Fermi velocities of crystals that contain germanium

I ran SCAN calculations in VASP for 8 crystals that contain germanium. The table gives their Fermi velocities. I took structures that had already been relaxed with PBE. Mean atomic mass needs no calculation here. The formula alone gives it.

| crystal | mean Fermi velocity (×10⁵ m/s) | mean atomic mass (u) |
|---|---|---|
| ZnGeN2 (P-6m2) | 2.953 | 42 |
| SiGe (NiAs type) | 12.078 | 50 |
| MnNi2Ge (Heusler) | 5.101 | 61 |
| WGeC2 (P3m1) | 5.488 | 70 |
| TaSiGe (I4mm) | 7.945 | 94 |
| GeSn (I-4m2) | 12.612 | 96 |
| TaNbGe2 (P4/mmm) | 5.364 | 105 |
| Ta2GeC (P-4m2) | 3.183 | 112 |

GeSn has the highest Fermi velocity in the table, at 12.612 ×10⁵ m/s. ZnGeN2 has the lowest, at 2.953 ×10⁵ m/s. I see no clear relation between Fermi velocity and mean atomic mass in this table.